Table of films that contain indium with ionisation energy, band gap and electron affinity

What follows is a table of 12 films that contain indium. The ionisation energy, band gap and electron affinity in it were calculated at the r2SCAN level with VASP 6.6.1. The crystal structures were relaxed beforehand with PBE, not with the method used for these values.

| crystal | crystal structure | film | ionisation energy (eV) | band gap (eV) | electron affinity (eV) |
|---|---|---|---|---|---|
| InBi(110) | zinc blende | 9.7 Å | 4.3 | 0.32 | 3.98 |
| GaIn3Sb4(010) | Cm | 6.9 Å | 4.8 | 0.44 | 4.38 |
| InN(11-20) | wurtzite | 7.2 Å | 5.5 | 0.71 | 4.81 |
| In5As2P3(11-20) | R3m | 6.4 Å | 5.3 | 0.88 | 4.43 |
| Al2InSb3(11-20) | P3m1 | 9.0 Å | 5.0 | 1.06 | 3.95 |
| In2S3(0001) | R-3c | 11.9 Å | 7.1 | 1.25 | 5.86 |
| AlIn2As3(100) | I-4m2 | 8.5 Å | 5.3 | 1.33 | 3.93 |
| InAgS2(110) | I-42d | 8.4 Å | 6.1 | 1.49 | 4.57 |
| Al2InSb2As(11-20) | P3m1 | 4.4 Å | 5.4 | 1.77 | 3.64 |
| In5AsP4(100) | I-4m2 | 4.2 Å | 5.5 | 2.01 | 3.49 |
| Al2Ga2InAs5(010) | Cm | 4.1 Å | 5.6 | 2.06 | 3.56 |
| AlInP2(11-20) | R3m | 4.0 Å | 6.0 | 2.38 | 3.61 |

Of all the entries, InBi(110) has the smallest band gap (0.32 eV), while AlInP2(11-20) has the largest (2.38 eV). On the whole, electron affinity and band gap move in opposite directions here. Where the electron affinity is larger, the band gap is usually smaller. In2S3(0001) and InBi(110) go against the trend. The electron affinity is larger for In2S3(0001) (5.86 eV versus 3.98 eV), but the band gap of In2S3(0001) (1.25 eV) is larger than that of InBi(110) (0.32 eV).